### Computed effective electron mass and band gap of crystals of space group Pmm2

The data cover 6 crystals of space group Pmm2. Their effective electron mass and band gap were computed in SIESTA at the WC level. These calculations start from structures relaxed with PBE.

| crystal | electron mass (mₑ) | band gap (eV) |
|---|---|---|
| Ca2TiSnO6 | 0.64 | 2.3 |
| Ca2ZrSnO6 | 0.40 | 2.2 |
| Cs2TaNbO6 | 0.49 | 1.7 |
| K2TaNbO6 | 0.40 | 1.6 |
| Sc2AlGaIn2N6 | 0.17 | 1.4 |
| Ba2NbGaO6 | 0.66 | 0.9 |

The largest value of the effective electron mass is 0.66 mₑ, for Ba2NbGaO6. The smallest is 0.17 mₑ, for Sc2AlGaIn2N6. The band gap varies without a clear pattern when the crystals are compared by effective electron mass.

Whether all of these crystals can be produced is not settled by these calculations. Some are known only as computed structures.